Minimum direct gap and effective hole mass across crystals that contain tantalum

We ran SCAN calculations in VASP 6.6.1 on 7 crystals that contain tantalum, and what you see in the table are the resulting minimum direct gap and effective hole mass. Just so it's clear, the relaxation of the structures was done earlier, with PBEsol. The mean atomic mass column is just worked out from the formula of each crystal.

```
crystal	structure	minimum direct gap (eV)	mean atomic mass (u)	hole mass (mₑ)
Ta2NbVO10	Cm	1.48	47.6	2.809
TaVO5	P2_1/m	1.97	44.6	2.550
La3Y3TaNbO14	P1	3.73	53.7	1.929
YTaO4	P2/c	4.86	55.6	1.855
Ba2TaAlO6	P4/mmm	1.64	57.9	1.468
Ba2TaAlO6	Fm-3m	4.03	57.9	1.151
TaRuCN	R3m	0.65	77.0	0.090
```

For minimum direct gap, the two ends are YTaO4 at 4.86 eV and TaRuCN at 0.65 eV. So here the mean atomic mass doesn't follow the minimum direct gap in any obvious way.